## Calculated band gap, volume per atom and formation energy of crystals that contain zinc

We calculated the band gap, volume per atom and formation energy of 18 crystals that contain zinc with PBEsol, using VASP 6.6.1, and collected the results in the table. You can get the mean atomic mass from the formula alone, without any calculation of the crystal. With PBEsol, calculated band gaps tend to come out smaller than measured ones. These calculations say nothing about whether each crystal can actually be made. Some exist only on paper.

```
crystal             band gap (eV)  volume per atom (Å³)  formation energy (eV/atom)  mean atomic mass (u)
HgZnTe2 (Pm)                0.000                31.113                       −0.07                   130
Zn2Hg3Te4Se (Imm2)          0.000                30.690                       −0.25                   132
MgZnCd2Te2S2 (P1)           1.205                27.077                       −0.65                    79
Ca2ZnP2 (I4/mmm)            0.236                25.127                       −0.83                    41
Cu2ZnSnSe4 (I-4)            0.000                22.715                       −0.37                    78
MgZn3Se2S2 (Amm2)           1.666                21.611                       −0.86                    55
Zn2SeS (I-42d)              1.619                20.755                       −0.74                    60
Zn4Be2Se3S3 (Cm)            2.141                18.924                       −0.78                    51
Zn4P2S (P4/mmm)             0.000                17.144                        0.00                    51
Zn8Cd3Ag5 (Pm-3m)           0.000                15.869                        0.01                    87
Zn2Al8NiCu (P422)           0.000                14.909                       −0.16                    39
ZnAl4Ni (I422)              0.000                14.589                       −0.23                    39
Zn13Co (C2/m)               0.000                13.697                       −0.06                    65
Mg3Zn2CdO6 (P1)             1.584                12.501                       −2.02                    34
ZnCdSi2O6 (C2/c)            2.625                11.322                       −2.24                    33
ZnCr4SiC2 (P-6m2)           0.000                10.479                       −0.17                    41
Mg3ZnSi2O8 (P-3m1)          3.992                10.454                       −2.64                    23
MgZn4O5 (R-3m)              1.322                 9.674                       −1.67                    37
```

The volume per atom ranges from 9.674 Å³ for MgZn4O5 up to 31.113 Å³ for HgZnTe2. Compare the mean atomic mass and volume per atom columns: a higher mean atomic mass tends to go with a larger volume per atom. One pair that goes against it is Zn8Cd3Ag5 (mean atomic mass 87 u, volume per atom 15.869 Å³) and Ca2ZnP2 (mean atomic mass 41 u, volume per atom 25.127 Å³). Zn8Cd3Ag5 has the higher mean atomic mass, yet its volume per atom is smaller.